Calculated gap between filled and empty levels, defect formation energy and outward shift of the neighbours for point defects in crystals that contain oxygen

The table lists gap between filled and empty levels, defect formation energy and outward shift of the neighbours for 10 point defects in crystals that contain oxygen, calculated with PBEsol in Quantum ESPRESSO 7.5.

<table>
<tr><th>crystal</th><th>crystal structure</th><th>defect</th><th>gap between filled and empty levels (eV)</th><th>defect formation energy (eV)</th><th>mean outward shift of neighbours (Å)</th></tr>
<tr><td>MgZnO2</td><td>P-4m2</td><td>Mg vacancy, cell of 31 atoms</td><td>0.000</td><td>8.347</td><td>0.20</td></tr>
<tr><td>HfTiO4</td><td>I-4m2</td><td>Hf vacancy, cell of 29 atoms</td><td>0.000</td><td>17.036</td><td>0.16</td></tr>
<tr><td>Ga2O3</td><td>R-3c</td><td>Ga vacancy, cell of 39 atoms</td><td>0.000</td><td>9.352</td><td>0.16</td></tr>
<tr><td>MgZn3O4</td><td>Pm-3m</td><td>Zn vacancy, cell of 31 atoms</td><td>0.000</td><td>3.784</td><td>0.14</td></tr>
<tr><td>CaTiSiO5</td><td>C2/c</td><td>Ca vacancy, cell of 31 atoms</td><td>0.192</td><td>10.098</td><td>0.07</td></tr>
<tr><td>ScGaIn2O6</td><td>R3</td><td>In-on-Sc antisite, cell of 40 atoms</td><td>2.184</td><td>4.795</td><td>0.05</td></tr>
<tr><td>BaSrMn2O6</td><td>P6_3/mmc</td><td>Ba-on-Sr antisite, cell of 40 atoms</td><td>0.191</td><td>0.181</td><td>0.03</td></tr>
<tr><td>ZrHf3O8</td><td>I-42m</td><td>Zr-on-Hf antisite (8-fold site), cell of 24 atoms</td><td>4.343</td><td>0.308</td><td>0.01</td></tr>
<tr><td>AlGaIn2O6</td><td>P-6m2</td><td>O vacancy (next to 1 Ga and 3 In), cell of 29 atoms</td><td>0.441</td><td>4.478</td><td>-0.03</td></tr>
<tr><td>MgZn2Cd3O6</td><td>P3m1</td><td>Zn-on-Cd antisite (site 3 of 3), cell of 48 atoms</td><td>0.082</td><td>-1.079</td><td>-0.18</td></tr>
</table>

Crystals with a higher defect formation energy mostly have a larger outward shift of the neighbours, with some exceptions. Compare the Ca vacancy in CaTiSiO5 and the Mg vacancy in MgZnO2. The Ca vacancy in CaTiSiO5 has a higher defect formation energy (10.098 eV vs 8.347 eV), but its outward shift of the neighbours is smaller: 0.07 Å vs 0.20 Å. All defects are neutral, with energies referred to atoms exchanged with the pure elements.